Calculated formation energy, volume per atom and maximum atomic spin moment for crystals of space group C2/c

The formation energy, volume per atom and maximum atomic spin moment of 9 crystals of space group C2/c were computed in VASP at the PBE+U level and are listed here.

```
crystal	formation energy (eV/atom)	volume per atom (Å³)	max. spin moment of an atom (μB)
CsGdW2O8	-2.652	14.6	6.84
Cr2TlPbF9	-2.812	15.1	2.91
MnCrBi2O6	-1.890	12.7	3.87
VAgF4	-2.556	15.5	1.91
TlFeF4	-2.500	16.2	4.41
NbCoO2F2	-2.483	13.1	2.22
CsVCuF6	-2.784	16.6	1.84
K3GdAs2S8	-1.192	29.4	6.87
CrCu2F5	-2.061	12.5	3.01
```

No clear link between the volume per atom and the formation energy appears in these data. K3GdAs2S8 has the largest volume per atom, 29.4 Å³, while CrCu2F5 has the smallest, 12.5 Å³.